This section collects band gaps for 8 crystals of space group Pmm2 that contain oxygen. The values are results of LDA calculations carried out with CP2K. The crystal structures used here had been relaxed beforehand with PBE+D3(BJ). Unlike the other columns, the mean atomic mass is taken from the formula and not from the calculations.

```
crystal,band gap (eV),mean atomic mass (u)
ZnSn3O4,0.614,60.69
ZnSnO2,1.290,54.02
CdSnO2,0.337,65.78
GaAgSeO,0.000,68.14
AlAgSeO,0.000,57.46
ScAgSeO,0.000,61.95
MgSnO2,1.308,43.75
InAgSeO,0.000,79.42
```

There is a general tendency for the mean atomic mass to be lower in crystals whose band gap is larger. An exception is found in CdSnO2 and AlAgSeO. The band gap is 0.337 eV for CdSnO2 and 0.000 eV for AlAgSeO, so CdSnO2 has the larger band gap, while its mean atomic mass, 65.78 u, is higher than that of AlAgSeO, 57.46 u. The mean band gap is 0.887 eV for the crystals outside the group of 4 that contain selenium, and 0.000 eV within that group. The band gaps from LDA are generally somewhat smaller than measured band gaps.